Calculated effective hole mass, band gap and effective electron mass for crystals of space group Cm that contain nitrogen

This page collects the calculated effective hole mass, band gap and effective electron mass of 16 crystals of space group Cm that contain nitrogen, obtained with PBE in CP2K. All crystal structures had been relaxed with another method, PBEsol, before these runs.

| crystal | hole mass (mₑ) | band gap (eV) | electron mass (mₑ) |
|---|---|---|---|
| NaLiSi4N6 | 2.27 | 4.67 | 0.467 |
| AlGaB2N4 | 0.69 | 4.02 | 0.735 |
| Al5Ga3N8 | 0.66 | 3.36 | 0.292 |
| ScAl4InN6 | 1.31 | 2.63 | 0.297 |
| YSc3Ga2N6 | 0.88 | 2.01 | 0.302 |
| Hf2N2O | 1.28 | 1.95 | 1.258 |
| Ga5InN6 | 0.39 | 1.28 | 0.137 |
| YScIn2N4 | 0.55 | 1.24 | 0.162 |
| Y3Ga3In2N8 | 1.46 | 1.15 | 0.160 |
| Y2ScAlGaN5 | 0.51 | 0.92 | 0.371 |
| YSc2AlGaN5 | 0.55 | 0.92 | 0.368 |
| TaNb5N10 | 0.55 | 0.82 | 0.392 |
| Sc3AlBN5 | 0.63 | 0.77 | 0.553 |
| YSc4AlInN7 | 0.46 | 0.68 | 0.371 |
| CaGaTlN2 | 0.42 | 0.57 | 0.122 |
| CaInTlN2 | 0.53 | 0.31 | 0.070 |

A larger band gap tends to go with a larger effective hole mass. Compare Ga5InN6 and Sc3AlBN5: the band gap of Ga5InN6 is larger (1.28 eV against 0.77 eV), but its effective hole mass is smaller (0.39 mₑ against 0.63 mₑ). The effective hole mass ranges from 0.39 mₑ for Ga5InN6 to 2.27 mₑ for NaLiSi4N6.